Crystals of space group Cm: mean nearest-neighbour distance, Young's modulus, bulk modulus and minimum optical phonon frequency

Each row is one of 9 crystals of space group Cm. The mean nearest-neighbour distance, Young's modulus, bulk modulus and minimum optical phonon frequency come from calculations with GFN1-xTB. The program was tblite.

```
crystal     mean nearest-neighbour distance (Å)  Young's modulus (GPa)  bulk modulus (GPa)  min. optical phonon at Γ (cm⁻¹)
Ti3VC2N2                                 2.0362                    315                 248                           188.22
HfSi4C5                                  1.9438                    224                 176                            92.57
ScGa4InN6                                1.9746                     97                  99                            67.52
Al7AsP6                                  2.3946                     93                  70                            72.85
Al2Ga3InP6                               2.4139                     93                  71                            49.97
Si7Ge4Sn3                                2.4501                     87                  75                            37.00
Al5In3P8                                 2.4223                     81                  69                            43.37
SiGe2Sn3                                 2.5271                     58                  66                            21.99
Si5Sn2Pb                                 2.4975                     55                  54                            30.57
```

The largest mean nearest-neighbour distance belongs to SiGe2Sn3, with 2.5271 Å. The smallest mean nearest-neighbour distance belongs to HfSi4C5, with 1.9438 Å. Compare the minimum optical phonon frequency with the mean nearest-neighbour distance. In most cases the crystal whose minimum optical phonon frequency is higher has the smaller mean nearest-neighbour distance. Ti3VC2N2 is an exception. Its minimum optical phonon frequency is higher than that of HfSi4C5 (188.22 cm⁻¹ against 92.57 cm⁻¹). Yet its mean nearest-neighbour distance is larger: 2.0362 Å against 1.9438 Å.